Formation energy, volume per atom, maximum zone-centre phonon frequency without LO shift and shear modulus of crystals of space group Pc

The table below collects the formation energy, volume per atom, maximum zone-centre phonon frequency without LO shift and shear modulus for 12 crystals of space group Pc, computed with SevenNet-0 in SevenNet.

```
crystal    formation energy (eV/atom)  volume per atom (Å³)  max. phonon at Γ, no LO shift (cm⁻¹)  shear modulus (GPa)
HfTiSe4                        -1.073                  23.2                                 229.6                 22.2
Na2AlGaO4                      -2.264                  13.2                                 783.5                 36.2
AlGaCu2O4                      -1.550                  11.9                                 729.5                 29.2
AlGaAg2O4                      -1.555                  13.7                                 782.7                 19.2
HfNbO4                         -2.942                  11.2                                 579.4                 73.3
ScTaO4                         -3.195                  11.2                                 771.0                 77.1
HfGeO4                         -2.591                  10.7                                 748.4                 81.1
Mg2SiGeN4                      -0.916                  11.4                                 853.8                 83.1
Zn2SiGeN4                      -0.530                  11.1                                 816.2                 92.3
Cd2SiGeN4                      -0.287                  12.9                                 818.9                 68.8
LuTaO4                         -3.305                  12.3                                 785.1                 57.1
HfCd2SiN4                      -0.650                  14.1                                 802.2                 49.1
```

There's a trend here: go to a larger volume per atom and the shear modulus tends to be lower. Not every pair fits. With 12.9 Å³, Cd2SiGeN4 has a larger volume per atom than AlGaCu2O4 (11.9 Å³), and still its shear modulus of 68.8 GPa is higher than that of AlGaCu2O4, 29.2 GPa.

Whether all of these crystals can be made is not something these calculations show, and some are known only on paper.